The values in the table are computed ones: the density and mean nearest-neighbour distance of 10 crystals of space group P3m1 that contain nitrogen, from PET-OMat-S runs in UPET 0.3.1. We list the mean atomic mass as well, but it is fixed by the formula and not computed in these runs.

```
crystal,density (g/cm³),mean atomic mass (u),mean nearest-neighbour distance (Å)
AlIn7Sb5N3,5.6,92.60,2.46
ZnSnN2,6.3,53.03,2.07
WMo7N8,9.9,60.47,2.17
ZrHfN2,10.4,74.43,2.26
Sc3GaIn4N8,5.4,48.50,2.11
NbWCN,11.5,75.69,2.22
ScAl2N3,3.3,23.49,1.94
Cr3RuCN3,7.4,38.89,1.99
NbMo7N8,8.9,54.79,2.17
TaNbN,11.6,95.95,2.18
```

The density and the mean atomic mass broadly move together here. Where the density is higher, the mean atomic mass is mostly higher too. Compare WMo7N8 with AlIn7Sb5N3. Although WMo7N8 has a higher density (9.9 g/cm³ versus 5.6 g/cm³), its mean atomic mass is lower (60.47 u versus 92.60 u). The lower density of AlIn7Sb5N3 comes from the space its atoms fill. At 27.349 Å³ per atom, against 10.123 Å³ for WMo7N8, this more than offsets their greater mass. The 3 crystals that contain niobium have a mean density of 10.7 g/cm³, the others one of 6.9 g/cm³. TaNbN has the highest density in the table, at 11.6 g/cm³, and ScAl2N3 has the lowest density, at 3.3 g/cm³.